Computed volume per atom and density for crystals that contain iridium

Here are the calculated volume per atom and density of 10 crystals that contain iridium. Method: PBE, run in VASP. Unlike the other columns, the mean atomic mass follows directly from the formula.

| crystal | volume per atom (Å³) | density (g/cm³) | mean atomic mass (u) |
|---|---|---|---|
| Pt3Ir4 (P-3m1) | 15.0 | 21.40 | 193 |
| RhIr4 (I4/m) | 14.4 | 20.11 | 174 |
| Rh3Ir2 (P-6m2) | 14.3 | 16.09 | 139 |
| Ir2F (cubic Laves) | 16.2 | 13.75 | 134 |
| Pt3Ir4 (F-43m) | 24.5 | 13.11 | 193 |
| CsIr2 (I4/mcm) | 24.5 | 11.69 | 172 |
| Ir8O15 (Pmm2) | 11.2 | 11.42 | 77 |
| Al2CuIr (Cmme) | 13.7 | 9.41 | 77 |
| Ba2Ir (P6/mmm) | 29.7 | 8.71 | 156 |
| Be5Ir (P6/mmm) | 8.8 | 7.45 | 40 |

Where the mean atomic mass is higher, the density is usually higher too. Pt3Ir4 (F-43m) and Rh3Ir2 break the trend. With 193 u, the mean atomic mass of Pt3Ir4 (F-43m) is higher than the 139 u of Rh3Ir2. The density of Pt3Ir4 (F-43m) is lower, though: 13.11 g/cm³ against 16.09 g/cm³. Pt3Ir4 (F-43m) is less dense than Rh3Ir2 even with heavier atoms. Each atom takes up 24.5 Å³, against 14.3 Å³ in Rh3Ir2. Density is the mean atomic mass over the volume per atom, so the extra room decides it.